# Table of density and maximum zone-centre phonon frequency without LO shift for crystals that contain germanium

Here we give the density and maximum zone-centre phonon frequency without LO shift of 10 crystals that contain germanium. The values come from PET-MAD-S 1.6 calculations in UPET.

| crystal | density (g/cm³) | max. phonon at Γ, no LO shift (cm⁻¹) |
|---|---|---|
| Ge2Bi2Te5 (Cm) | 6.6 | 166 |
| Cu2GeTe2S (P3m1) | 6.8 | 208 |
| MgGe2SnSb4 (Cm) | 6.1 | 223 |
| VGe2Sb (R3m) | 6.7 | 256 |
| Ge7Pb3 (Cm) | 6.7 | 260 |
| HfTiGe2 (P2_1/m) | 9.0 | 260 |
| Ge3As4 (P31c) | 4.9 | 282 |
| TaGe (P6_3/mmc) | 9.8 | 311 |
| TiPt3Si3Ge (Pm) | 10.5 | 380 |
| Ti3AlGe (Pm-3m) | 4.0 | 492 |

Knowing the density of a crystal here does not tell us much about its maximum zone-centre phonon frequency without LO shift.